### Density of states near the Fermi level, elastic constant C44 and Fermi velocity of crystals with the zinc-blende structure

Calculated values of the density of states near the Fermi level, elastic constant C44 and Fermi velocity for 7 crystals with the zinc-blende structure are summarized below. The calculations used PBEsol as implemented in VASP.

\begin{tabular}{lrrr}
\hline
crystal & DOS within 0.2 eV of the Fermi level (states/eV per atom) & C44 (GPa) & mean Fermi velocity (×10⁵ m/s) \\
\hline
CuTe & 0.72 & 12 & 6.43 \\
AgTe & 0.80 & 4 & 6.01 \\
NiSe & 0.97 & 14 & 5.48 \\
CuS & 0.79 & 24 & 5.09 \\
CoN & 0.71 & 69 & 5.06 \\
WC & 0.49 & 17 & 4.67 \\
MnSe & 0.46 & 17 & 2.15 \\
\hline
\end{tabular}

- Among these crystals, CoN has the highest elastic constant C44, 69 GPa, and AgTe the lowest, 4 GPa.
- The elastic constant C44 and the Fermi velocity broadly move in opposite directions: a higher elastic constant C44 usually goes with a lower Fermi velocity.
- CoN runs against this trend. Its elastic constant C44 is higher than that of MnSe (69 GPa against 17 GPa), yet its Fermi velocity is higher (5.06 ×10⁵ m/s against 2.15 ×10⁵ m/s).